**Calculated band gaps for crystals that contain gallium**

For 10 crystals that contain gallium we computed the band gaps with HSE03 in VASP 6.6.1, and the results are collected in the table. The crystal structures were relaxed beforehand with PBE, a different method from the one used for these values. The mean atomic mass is included for reference and is simply worked out from the formula of each crystal.

| crystal | structure | band gap (eV) | mean atomic mass (u) |
|---|---|---|---|
| GaAlSb2 | Pmn2_1 | 1.1 | 85.1 |
| Ga3SbAsP | Imm2 | 0.7 | 72.8 |
| Ga3In3SbP5 | Pm | 0.6 | 69.2 |
| GaAlAs2 | Pmn2_1 | 1.6 | 61.6 |
| Al2GaBAs4 | Pm | 0.9 | 54.3 |
| Y3GaIn2N6 | P4mm | 1.1 | 54.2 |
| AlGaIn2N4 | Pm | 1.4 | 47.8 |
| GaAlP2 | Pmn2_1 | 2.1 | 39.7 |
| ScAlGaInO6 | R3 | 4.5 | 35.2 |
| GaAlN2 | Pmn2_1 | 3.6 | 31.2 |

Crystals with a larger band gap tend to have a lower mean atomic mass, though this is not a strict rule. An example that breaks the trend is GaAlSb2, which has a larger band gap than Ga3In3SbP5 (1.1 eV and 0.6 eV) but a mean atomic mass that is higher (85.1 u and 69.2 u). The series GaAlN2 3.6 eV, GaAlP2 2.1 eV, GaAlAs2 1.6 eV, GaAlSb2 1.1 eV replaces one element by the one below it in its group, and the band gap goes down every time.